**Computed band gap, ionisation energy and electron affinity for films with (110) faces**

Listed below are the band gap, ionisation energy and electron affinity of 6 films with (110) faces. All values are calculated, with LDA as the method and VASP 6.6.1 as the program. Before the present calculations, PBE had been used to relax the crystal structures.

| crystal | crystal structure | film | band gap (eV) | ionisation energy (eV) | electron affinity (eV) |
|---|---|---|---|---|---|
| SiGe(110) | zinc blende | 15.9 Å, H-capped | 0.8 | 4.568 | 3.75 |
| InAs(110) | zinc blende | 4.4 Å | 1.4 | 5.331 | 3.94 |
| GaAs(110) | zinc blende | 12.2 Å | 0.7 | 5.116 | 4.41 |
| InP(110) | zinc blende | 10.5 Å | 0.9 | 5.366 | 4.46 |
| CdS(110) | zinc blende | 6.3 Å | 1.6 | 6.126 | 4.52 |
| GaN(110) | zinc blende | 9.7 Å | 1.4 | 6.089 | 4.67 |

- The values of band gap are bounded by those of CdS(110) and GaAs(110), at 1.6 eV and 0.7 eV respectively.
- On the whole, band gap and ionisation energy move in the same direction across the table, although individual crystals depart from this.
- One departure from the trend concerns SiGe(110) and GaAs(110). With a band gap of 0.8 eV, SiGe(110) lies above GaAs(110) at 0.7 eV, but its ionisation energy, 4.568 eV, is lower than that of GaAs(110), 5.116 eV.